Density of states near the Fermi level, net spin moment per atom and mean nearest-neighbour distance calculated for crystals that contain nickel

Listed here are 14 crystals that contain nickel together with their density of states near the Fermi level, net spin moment per atom and mean nearest-neighbour distance, which were obtained from PBE calculations in VASP.

| crystal | DOS within 0.2 eV of the Fermi level (states/eV per atom) | net moment per atom (μB) | mean nearest-neighbour distance (Å) |
|---|---|---|---|
| FeNiO3 (R32) | 0.698 | 0.00 | 1.92 |
| CoNi2RuSi4 (Pm) | 0.396 | 0.03 | 2.32 |
| Ni5B (I4/mmm) | 1.003 | 0.20 | 2.08 |
| FeNiGe2 (Pmc2_1) | 0.768 | 0.26 | 2.36 |
| CoNi6Pt (P4/mmm) | 1.502 | 0.75 | 2.49 |
| CoNi3Pd2 (Amm2) | 1.395 | 0.75 | 2.51 |
| Fe2Ni5Pt3 (P4/mmm) | 1.126 | 0.92 | 2.51 |
| MnCoNi5Pt (Pmmm) | 1.260 | 1.05 | 2.53 |
| MnFeNi3Pd3 (P4mm) | 0.701 | 1.18 | 2.57 |
| FeCoNi2 (F-43m) | 1.143 | 1.39 | 2.44 |
| Fe2NiPt (Cmmm) | 0.640 | 1.61 | 2.60 |
| MnFeNiPd (Pmmm) | 1.045 | 1.86 | 2.63 |
| MnFeNiPt (P4mm) | 1.228 | 1.93 | 2.56 |
| Mn3Co2Ni (P-3m1) | 0.715 | 2.19 | 2.49 |

In most cases, a larger net spin moment per atom goes together with a larger mean nearest-neighbour distance. Compared with MnFeNi3Pd3, Mn3Co2Ni has a larger net spin moment per atom (2.19 μB vs. 1.18 μB) and still a smaller mean nearest-neighbour distance (2.49 Å vs. 2.57 Å), contrary to the trend.